Surface energy and mean nearest-neighbour distance for a set of films that contain carbon

I ran MACE-MPA-0 calculations in MACE for 9 films that contain carbon, and the table below gives the surface energy and mean nearest-neighbour distance that came out of them.

\begin{tabular}{lrrrr}
\hline
crystal & crystal structure & film & surface energy (J/m²) & mean nearest-neighbour distance (Å) \\
\hline
SnCO4(100) & I-4 & 7.3 Å & 0.42 & 1.51 \\
TaCr3CN3(11-20) & P3m1 & 5.5 Å & 1.67 & 1.92 \\
TiMo3C2N2(11-20) & P-3m1 & 5.7 Å & 2.15 & 2.03 \\
HfTa2C3(10-10) & P-3m1 & 5.5 Å & 3.39 & 2.05 \\
TaNbCN(010) & Cm & 9.0 Å & 2.28 & 2.14 \\
V2AlC(10-10) & P6\_3/mmc & 7.6 Å & 3.03 & 2.14 \\
TiTaNbC3(010) & Imm2 & 6.7 Å & 2.00 & 2.15 \\
HfNbC2(11-20) & R-3m & 4.8 Å & 2.96 & 2.19 \\
ZrAlC2(110) & P4/mmm & 11.4 Å & 1.22 & 2.22 \\
\hline
\end{tabular}

The mean nearest-neighbour distance and the surface energy do not seem to be connected in any obvious way here. Although the mean nearest-neighbour distance of TiMo3C2N2(11-20) (2.03 Å) is close to that of HfTa2C3(10-10) (2.05 Å), the two crystals are quite far apart in surface energy, with 2.15 J/m² against 3.39 J/m². Of all the crystals in the table, ZrAlC2(110) has the largest mean nearest-neighbour distance, at 2.22 Å, while SnCO4(100) has the smallest, at 1.51 Å.